Each row gives the band gap and lattice parameter c of one of 10 crystals of space group I-42d that contain arsenic, as calculated with LDA in SIESTA 5.4.2. As a rule, LDA yields band gaps below the measured ones.

| crystal | band gap (eV) | c (Å) |
|---|---|---|
| SiSnAs2 | 0.00 | 7.96 |
| SiPbAs2 | 0.00 | 8.01 |
| GePbAs2 | 0.00 | 8.05 |
| ZnSiAs2 | 1.14 | 10.84 |
| Ga2AsP | 1.22 | 11.05 |
| MgGeAs2 | 0.60 | 11.09 |
| GaAlAs2 | 1.34 | 11.29 |
| CdGeAs2 | 0.00 | 11.29 |
| ZnSnAs2 | 0.00 | 11.70 |
| CdSnAs2 | 0.00 | 11.97 |

Lattice parameter c ranges from 7.96 Å for SiSnAs2 to 11.97 Å for CdSnAs2. Lattice parameter c does not follow band gap in any clear way across these crystals.